We calculate the volume per atom, minimum direct gap and formation energy of 12 crystals that contain lead with LDA, using GPAW, and collect the results in the table below.

| crystal | structure | volume per atom (Å³) | minimum direct gap (eV) | formation energy (eV/atom) |
|---|---|---|---|---|
| SrTiSnPbO6 | I-4 | 12.2 | 3.0 | -2.616 |
| ZrPb2O4 | I4/mmm | 15.0 | 1.8 | -2.267 |
| Ba2TiPbO6 | Fm-3m | 13.6 | 1.9 | -2.759 |
| NbInPb2O6 | P4/mmm | 13.3 | 1.6 | -2.024 |
| BaZr2PbO6 | P4/mmm | 14.0 | 3.5 | -3.221 |
| PbClF | P4/nmm | 18.9 | 3.2 | -1.978 |
| Si7PbC8 | F-43m | 11.0 | 1.6 | 0.054 |
| CaZr2PbO6 | Pmm2 | 13.7 | 3.3 | -3.192 |
| RbLiPb2Cl6 | P4/mmm | 33.1 | 1.5 | -1.378 |
| SiPbC2 | P3m1 | 13.7 | 0.5 | 0.848 |
| SrHfTiPbO6 | I-4 | 12.4 | 2.6 | -3.167 |
| PbAs2O6 | P-31m | 12.4 | 2.6 | -1.551 |

The highest formation energy belongs to SiPbC2, with 0.848 eV/atom. At the other end, the formation energy of BaZr2PbO6 is lowest, with -3.221 eV/atom. In most cases, the crystal with the higher formation energy has the smaller minimum direct gap. The tendency does not hold for PbClF and Ba2TiPbO6. With a formation energy of -1.978 eV/atom, PbClF exceeds Ba2TiPbO6 (-2.759 eV/atom) in this respect, but its minimum direct gap of 3.2 eV is larger than that of Ba2TiPbO6, which is 1.9 eV.